Computed with MACE-MPA-0 (MACE): mean nearest-neighbour distance and surface energy for 11 films that contain rhodium.

| crystal | crystal structure | film | mean nearest-neighbour distance (Å) | surface energy (J/m²) |
|---|---|---|---|---|
| RhSn(001) | P2_13 | 7.6 Å | 2.67 | 0.92 |
| RhAgO2(11-20) | R-3m | 9.3 Å | 2.04 | 1.07 |
| InRh(110) | CsCl type | 9.0 Å | 2.75 | 1.08 |
| LaRhSi3(100) | I4mm | 4.2 Å | 2.52 | 1.09 |
| AlNiCuRh(110) | Pmm2 | 6.4 Å | 2.51 | 1.30 |
| ThRh2(10-10) | P6_3/mmc | 4.0 Å | 2.66 | 1.41 |
| Al3Ni2Rh(001) | C2/m | 18.7 Å | 2.49 | 1.46 |
| Zr2Rh(101) | I4/mcm | 8.4 Å | 2.69 | 1.65 |
| TaAl5Rh4(110) | P4/mmm | 4.2 Å | 2.56 | 1.90 |
| CoRh(10-10) | NiAs type | 4.5 Å | 2.48 | 1.96 |
| Co2RhRu(110) | P4/mmm | 5.6 Å | 2.52 | 2.45 |

Here the mean nearest-neighbour distance and the surface energy look unrelated. The mean nearest-neighbour distance of AlNiCuRh(110) and Co2RhRu(110) is nearly the same, 2.51 Å vs 2.52 Å, while the surface energy is 1.30 J/m² vs 2.45 J/m².